Net spin moment per atom and lattice parameter a for a set of crystals of space group R3 that contain oxygen

Listed here are 15 crystals of space group R3 that contain oxygen together with their net spin moment per atom and lattice parameter a. The calculations used PBEsol as implemented in VASP 6.6.1.

```
crystal     net moment per atom (μB)   a (Å)
CdCuSiGeO6                     0.100  4.9480
NiCu2WO6                       0.400  5.0476
InFe3O6                        0.500  5.1191
HfTiFeNiO6                     0.600  5.1619
Cu2SiPbO6                      0.200  5.1802
GdGa3O6                        0.700  5.2185
ZrMn2GeO6                      0.000  5.2199
TiMn2BiO6                      0.100  5.2388
LaInNi2O6                      0.071  5.3127
ZrMn2PbO6                      0.200  5.3223
ZrMn2SnO6                      0.000  5.3487
VIn3O6                         0.191  5.4163
MnNiBi2O6                      0.500  5.4697
MnFeBi2O6                      0.700  5.4916
NiPbBi2O6                      0.200  5.7708
```

The mean net spin moment per atom is 0.600 μB among the 3 crystals that contain iron and 0.222 μB among the others. Lattice parameter a does not follow net spin moment per atom in any clear way here.